### The mean nearest-neighbour distance and maximum zone-centre phonon frequency without LO shift of crystals of two elements

Below are calculated mean nearest-neighbour distance and maximum zone-centre phonon frequency without LO shift for 14 crystals of two elements. The calculations used AM05 and ran in VASP 6.6.1. One column needs no calculation. The mean atomic mass comes straight from the formula.

| crystal | structure | mean nearest-neighbour distance (Å) | mean atomic mass (u) | max. phonon at Γ, no LO shift (cm⁻¹) |
|---|---|---|---|---|
| RhSn | NiAs type | 2.657 | 110.81 | 210 |
| BeNi | CsCl type | 2.238 | 33.85 | 510 |
| Si7Sn | Pm | 2.376 | 39.41 | 496 |
| TiSi2 | fluorite | 2.539 | 34.68 | 315 |
| MgIn | P4/mmm | 3.145 | 69.56 | 202 |
| VC | rock salt | 2.056 | 31.48 | 576 |
| PtMo | Pmma | 2.711 | 145.52 | 229 |
| MgTe | zinc blende | 2.800 | 75.95 | 234 |
| Mg2Sn | antifluorite | 2.931 | 55.77 | 216 |
| CaS | rock salt | 2.829 | 36.07 | 223 |
| TiFe | CsCl type | 2.523 | 51.86 | 255 |
| Li3N | P6/mmm | 2.015 | 8.71 | 672 |
| TiO2 | rutile | 1.946 | 26.62 | 788 |
| AlIr3 | Cu3Au type | 2.698 | 150.91 | 275 |

At the top for maximum zone-centre phonon frequency without LO shift stands TiO2, with 788 cm⁻¹. At the bottom stands MgIn, with 202 cm⁻¹. As a rule, the maximum zone-centre phonon frequency without LO shift goes down as the mean nearest-neighbour distance goes up. It is a tendency, not a law. MgTe and RhSn go against the trend. The mean nearest-neighbour distance is 2.800 Å for MgTe and 2.657 Å for RhSn. But the maximum zone-centre phonon frequency without LO shift is 234 cm⁻¹ for MgTe and 210 cm⁻¹ for RhSn, so it is higher for MgTe.